Density of states near the Fermi level, elastic constant C44 and Fermi velocity of crystals of the CsCl type

The data set covers 7 crystals of the CsCl type. For each of them the table gives the density of states near the Fermi level, elastic constant C44 and Fermi velocity, calculated with LDA in SIESTA.

```json
[
  {"crystal": "ZnCo", "DOS within 0.2 eV of the Fermi level (states/eV per atom)": 1.454, "C44 (GPa)": 161, "mean Fermi velocity (×10⁵ m/s)": 2.160},
  {"crystal": "ZnIr", "DOS within 0.2 eV of the Fermi level (states/eV per atom)": 0.872, "C44 (GPa)": 158, "mean Fermi velocity (×10⁵ m/s)": 4.781},
  {"crystal": "ZnRh", "DOS within 0.2 eV of the Fermi level (states/eV per atom)": 0.751, "C44 (GPa)": 141, "mean Fermi velocity (×10⁵ m/s)": 4.866},
  {"crystal": "VMn", "DOS within 0.2 eV of the Fermi level (states/eV per atom)": 0.350, "C44 (GPa)": 96, "mean Fermi velocity (×10⁵ m/s)": 5.430},
  {"crystal": "AlRu", "DOS within 0.2 eV of the Fermi level (states/eV per atom)": 0.769, "C44 (GPa)": 138, "mean Fermi velocity (×10⁵ m/s)": 5.712},
  {"crystal": "NiSn", "DOS within 0.2 eV of the Fermi level (states/eV per atom)": 0.518, "C44 (GPa)": 6, "mean Fermi velocity (×10⁵ m/s)": 6.201},
  {"crystal": "AlPd", "DOS within 0.2 eV of the Fermi level (states/eV per atom)": 0.308, "C44 (GPa)": 90, "mean Fermi velocity (×10⁵ m/s)": 9.991}
]
```

On the whole, a higher elastic constant C44 goes with a lower Fermi velocity in this table. Compare AlRu with VMn. With 138 GPa against 96 GPa, AlRu has a higher elastic constant C44, yet its Fermi velocity of 5.712 ×10⁵ m/s is higher than the 5.430 ×10⁵ m/s of VMn. In the series ZnCo 161 GPa, ZnRh 141 GPa, ZnIr 158 GPa, only one element changes, moving down a group of the periodic table, but the elastic constant C44 neither rises nor falls all the way. Of the crystals in the table, 3 contain zinc. Their mean elastic constant C44 is 153 GPa, while the others average 82 GPa. The elastic constant C44 is highest for ZnCo, at 161 GPa, and lowest for NiSn, at 6 GPa.